The table lists the electron affinity, ionisation energy and mean nearest-neighbour distance of 7 films with (010) faces that contain fluorine, all calculated with PBE in VASP 6.6.1.

```
crystal	crystal structure	film	electron affinity (eV)	ionisation energy (eV)	mean nearest-neighbour distance (Å)
MgZnF4(010)	Cmmm	13.5 Å	4.21	8.13	1.9948
CaF2(010)	Pmc2_1	8.3 Å	2.28	7.96	2.2424
LiCoF4(010)	P2_1/c	9.6 Å	7.81	7.95	1.8803
Ca2ClF3(010)	–	8 Å, Cl at the surface	3.36	6.82	2.3473
Ca2BrF3(010)	–	8 Å, Br at the surface	3.54	5.95	2.3719
Al4As3F3(010)	Cm	4.0 Å	3.55	5.91	2.0383
Na3Ag2F5(010)	Immm	4.9 Å	3.53	5.19	2.3786
```

The largest mean nearest-neighbour distance in the table belongs to Na3Ag2F5(010) (2.3786 Å), the smallest to LiCoF4(010) (1.8803 Å). In general, a larger electron affinity goes with a smaller mean nearest-neighbour distance in this table. With an electron affinity of 3.54 eV, Ca2BrF3(010) exceeds CaF2(010) (2.28 eV) in this respect, yet the mean nearest-neighbour distance of Ca2BrF3(010), 2.3719 Å, is larger than that of CaF2(010), 2.2424 Å.